I ran PBEsol calculations in VASP 6.6.1 for 6 crystals that contain silicon, and the table gives the formation energy and mean nearest-neighbour distance that came out of them. The mean atomic mass is given by the formula and does not depend on the calculations.

```
crystal      structure  formation energy (eV/atom)  mean nearest-neighbour distance (Å)  mean atomic mass (u)
ZrTa3Si4C8       I-4m2                      0.1717                                1.965                  52.7
SiGe5Sn3C9        P31m                      0.5051                                1.979                  47.5
TiWSiC             R3m                     -0.4148                                2.236                  68.0
CoNiRuSi6         Imm2                     -0.4841                                2.319                  43.0
Co4Mo4SiGe3      P-43m                     -0.1320                                2.389                  72.1
ZrVCoSi2         I-4m2                     -0.6170                                2.441                  51.5
```

Of all the crystals here, SiGe5Sn3C9 has the highest formation energy (0.5051 eV/atom), while ZrVCoSi2 has the lowest (-0.6170 eV/atom). A higher formation energy usually goes with a smaller mean nearest-neighbour distance here. Compare SiGe5Sn3C9 with ZrTa3Si4C8. Although SiGe5Sn3C9 has the higher formation energy, 0.5051 eV/atom against 0.1717 eV/atom, its mean nearest-neighbour distance of 1.979 Å is larger than that of ZrTa3Si4C8, 1.965 Å. Averaged over the 3 crystals that contain carbon, the formation energy is 0.0873 eV/atom, compared with -0.4110 eV/atom for the remaining crystals.